Computed values of ionisation energy, minimum direct gap and electron affinity for films with (100) faces

For 9 films with (100) faces, the ionisation energy, minimum direct gap and electron affinity were calculated with HSE06@PBE, using GPAW 26.7.0. The results are given in the table below. The geometries used here come from a relaxation carried out beforehand with r2SCAN.

| crystal | crystal structure | film | ionisation energy (eV) | minimum direct gap (eV) | electron affinity (eV) |
|---|---|---|---|---|---|
| RbO(100) | Immm | 8.3 Å | 3.241 | 2.4 | 0.8 |
| CdHgS2(100) | Pca2_1 | 10.8 Å | 6.410 | 1.9 | 4.5 |
| Al2B3As5(100) | C2 | 4.1 Å | 4.758 | 1.0 | 4.0 |
| AlInP2(100) | Pmn2_1 | 6.0 Å | 5.958 | 2.2 | 4.1 |
| SrAgSF(100) | P4/nmm | 8.1 Å | 4.629 | 1.9 | 2.7 |
| MgCd2S3(100) | Pmn2_1 | 8.2 Å | 6.863 | 3.1 | 3.8 |
| Ga2Te5(100) | I4/m | 11.8 Å | 5.892 | 1.8 | 4.2 |
| AlGa2P3(100) | C2 | 17.3 Å | 5.873 | 1.8 | 4.0 |
| InCl(100) | Cmcm | 8.6 Å | 5.555 | 2.4 | 3.2 |

The table shows a tendency for the ionisation energy to be higher in crystals whose electron affinity is larger. One exception concerns Ga2Te5(100) and MgCd2S3(100). The electron affinity is larger for Ga2Te5(100) (4.2 eV) than for MgCd2S3(100) (3.8 eV), while the ionisation energy of Ga2Te5(100), at 5.892 eV, is lower than that of MgCd2S3(100), at 6.863 eV. Among these crystals, the electron affinity of CdHgS2(100) is the largest, at 4.5 eV. That of RbO(100) is the smallest, at 0.8 eV.